The table below lists the density and volume per atom of 13 crystals that contain ruthenium, calculated with PBE in VASP. Unlike the other columns, the mean atomic mass comes from the chemical formula, not from the calculations.

| crystal | mean atomic mass (u) | density (g/cm³) | volume per atom (Å³) |
|---|---|---|---|
| Co2NiRuSi8 (P4/mmm) | 42 | 5.1 | 13.523 |
| Li4Co3RuO8 (R-3m) | 27 | 5.2 | 8.616 |
| CaRuO3 (I4/mcm) | 38 | 5.4 | 11.720 |
| Sr3TiRuO7 (I4mm) | 44 | 5.5 | 13.253 |
| Al5Co3Ru2 (P-6m2) | 51 | 6.2 | 13.738 |
| Al7Co2Cu3Ru2 (P4mm) | 50 | 6.4 | 12.963 |
| RuGe (zinc blende) | 87 | 6.9 | 20.766 |
| Ru4GeC3 (R3m) | 64 | 8.2 | 12.943 |
| Fe3RuSn4 (R3) | 93 | 9.2 | 16.811 |
| Nb2CoRu (P4/mmm) | 86 | 9.4 | 15.261 |
| Pt2RuMo3Si3 (P3m1) | 96 | 9.4 | 16.857 |
| Al3PtRhRu (P4mm) | 80 | 9.6 | 13.862 |
| CoNiIr2Ru4 (Pmmn) | 113 | 14.2 | 13.248 |

There is a clear tendency in the table. Crystals whose mean atomic mass is higher usually have a density that is higher. One pair that goes against it is Fe3RuSn4 (mean atomic mass 93 u, density 9.2 g/cm³) and Al3PtRhRu (mean atomic mass 80 u, density 9.6 g/cm³). Fe3RuSn4 has the higher mean atomic mass, yet its density is lower. The extra room per atom decides the matter. With 16.811 Å³ per atom against 13.862 Å³, Fe3RuSn4 is less dense than Al3PtRhRu despite its heavier atoms. Averaged over the 3 crystals that contain oxygen, the density is 5.4 g/cm³. The remaining crystals average 8.5 g/cm³. Among these crystals, Co2NiRuSi8 has the lowest density (5.1 g/cm³) and CoNiIr2Ru4 the highest (14.2 g/cm³).